Computed Fermi velocity, formation energy, density of states near the Fermi level and mean nearest-neighbour distance of selected crystals that contain silicon

Here we collect calculated Fermi velocity, formation energy, density of states near the Fermi level and mean nearest-neighbour distance for 11 crystals that contain silicon. The calculations used LDA and were run in GPAW.

| crystal | structure | mean Fermi velocity (×10⁵ m/s) | formation energy (eV/atom) | DOS within 0.2 eV of the Fermi level (states/eV per atom) | mean nearest-neighbour distance (Å) |
|---|---|---|---|---|---|
| CoSi2 | fluorite | 7.7 | -0.61 | 0.33 | 2.289 |
| VNiSi | half-Heusler | 1.5 | -0.38 | 1.37 | 2.327 |
| NiSi2 | fluorite | 6.7 | -0.46 | 0.29 | 2.320 |
| NiPtSi | half-Heusler | 7.0 | -0.22 | 0.57 | 2.384 |
| ZrTiSi2 | Pmmm | 4.7 | -0.60 | 0.51 | 2.673 |
| SiGe | I-4m2 | 13.2 | 0.24 | 0.36 | 2.549 |
| NiIrSi | half-Heusler | 3.8 | -0.01 | 0.77 | 2.360 |
| LiCo2Si | Heusler | 3.7 | -0.50 | 0.61 | 2.325 |
| PtRhSi | half-Heusler | 9.0 | -0.80 | 0.32 | 2.414 |
| CoSiGe | half-Heusler | 6.7 | -0.38 | 0.42 | 2.345 |
| HfTiSi2 | P4/mmm | 3.3 | -0.51 | 0.27 | 2.572 |

Looking at the mean nearest-neighbour distance column, the largest value is 2.673 Å for ZrTiSi2 and the smallest is 2.289 Å for CoSi2. Knowing the density of states near the Fermi level of a crystal in this table tells you little about its mean nearest-neighbour distance.